Outward shift of the neighbours and maximum atomic spin moment of point defects in crystals that contain nitrogen

This table covers 10 point defects in crystals that contain nitrogen. For each, it gives the outward shift of the neighbours and maximum atomic spin moment, calculated with PBE in VASP.

| crystal | crystal structure | defect | mean outward shift of neighbours (Å) | max. spin moment of an atom (μB) |
|---|---|---|---|---|
| CaCN2 | R-3m | C-on-N antisite, cell of 32 atoms | 0.1 | 0.262 |
| BN | wurtzite | N vacancy, cell of 47 atoms | 0.0 | 0.358 |
| Ga4InN5 | R3m | Ga vacancy (site 4 of 4), cell of 29 atoms | 0.3 | 0.475 |
| AlGaIn2N4 | P3m1 | Al vacancy, cell of 31 atoms | 0.3 | 0.449 |
| GaInN2 | P3m1 | Ga vacancy (site 2 of 2), cell of 31 atoms | 0.3 | 0.457 |
| Si3N4 | I-43d | N vacancy, cell of 27 atoms | −0.1 | 0.095 |
| Ga5InN6 | P3m1 | Ga vacancy (site 5 of 5), cell of 35 atoms | 0.3 | 0.474 |
| Si4SN4O | Cm | N vacancy (site 2 of 2), cell of 29 atoms | −0.1 | 0.165 |
| YAl2GaN4 | P-42m | Y vacancy, cell of 31 atoms | 0.0 | 0.440 |
| AlN | zinc blende | Al vacancy, cell of 31 atoms | 0.2 | 0.424 |

In most cases, a larger outward shift of the neighbours goes with a larger maximum atomic spin moment. The C-on-N antisite in CaCN2 and the Y vacancy in YAl2GaN4 go against this trend. The outward shift of the neighbours of the C-on-N antisite in CaCN2 is larger (0.1 Å against 0.0 Å). Yet its maximum atomic spin moment is smaller: 0.262 μB against 0.440 μB.